I computed the formation energy, lattice parameter a and density for 8 crystals of space group P3m1 that contain selenium with rev-vdW-DF2, using VASP, and collect the results in the following table.

| crystal | formation energy (eV/atom) | a (Å) | density (g/cm³) |
|---|---|---|---|
| W2Sn2TeSe7 | -0.17 | 3.561 | 7.519 |
| WMo3Te3Se5 | -0.46 | 3.389 | 7.783 |
| Zn2SeS | -0.54 | 3.952 | 4.217 |
| Zr2HfSe3S3 | -1.54 | 3.699 | 5.419 |
| NbMoSe3S | -0.83 | 3.338 | 6.186 |
| HfTaSnSe6 | -0.79 | 3.691 | 7.226 |
| Pt5Te3Se6S | -0.35 | 3.860 | 9.594 |
| VWTe2Se2 | -0.39 | 3.432 | 7.867 |

The lattice parameter a is largest for Zn2SeS, with 3.952 Å, and smallest for NbMoSe3S, with 3.338 Å. In this table I find no clear relation between the lattice parameter a and the density.